Crystals that contain gallium: maximum zone-centre phonon frequency without LO shift and density

Below are maximum zone-centre phonon frequency without LO shift and density for 8 crystals that contain gallium. Every value is a calculated result. The calculations used r2SCAN+D3(BJ) and were run in VASP.

| crystal | max. phonon at Γ, no LO shift (cm⁻¹) | density (g/cm³) |
|---|---|---|
| AlGaInAs3 (P3m1) | 373 | 4.972 |
| Ga2SeS (P-6m2) | 353 | 4.526 |
| GaInSb2 (P3m1) | 212 | 5.633 |
| GaInS3 (Cmc2_1) | 394 | 4.194 |
| Ga3InTe4 (P3m1) | 284 | 5.466 |
| GaInTe3 (Cmc2_1) | 229 | 5.853 |
| Ga4TeSe2S (P3m1) | 320 | 4.915 |
| Ga3InSe4 (P3m1) | 306 | 5.181 |

In this table, a higher density tends to go with a lower maximum zone-centre phonon frequency without LO shift. The tendency has exceptions. Compare AlGaInAs3 with Ga2SeS. The density is 4.972 g/cm³ for AlGaInAs3 and 4.526 g/cm³ for Ga2SeS, so it is higher for AlGaInAs3. The maximum zone-centre phonon frequency without LO shift is 373 cm⁻¹ for AlGaInAs3 and 353 cm⁻¹ for Ga2SeS, which is higher for AlGaInAs3.